With GFN1-xTB in tblite 0.8.0, the bulk modulus, elastic constant C44 and Debye temperature were calculated for 8 crystals of space group R3m, and the table collects the results.

| crystal | bulk modulus (GPa) | C44 (GPa) | elastic Debye temperature (K) |
|---|---|---|---|
| In5As3P2 | 59 | 14.8 | 203.0 |
| GaIn6P7 | 69 | 23.7 | 274.5 |
| Al4As3P | 68 | 25.8 | 350.9 |
| Al2Ga5As6P | 54 | 26.9 | 294.0 |
| Al4Ga3As3P4 | 66 | 29.9 | 367.9 |
| Ga2AsP | 63 | 30.4 | 321.5 |
| Si6GeSn | 82 | 35.4 | 395.0 |
| GeSnC12 | 338 | 94.7 | 986.8 |

As a tendency, crystals whose Debye temperature is higher also have a higher bulk modulus. A counterexample is Al4Ga3As3P4, whose Debye temperature of 367.9 K is higher than the 274.5 K of GaIn6P7, while its bulk modulus, 66 GPa, is lower than the 69 GPa found for GaIn6P7. The bulk modulus of GeSnC12, 338 GPa, is the highest in the table, and that of Al2Ga5As6P, 54 GPa, is the lowest.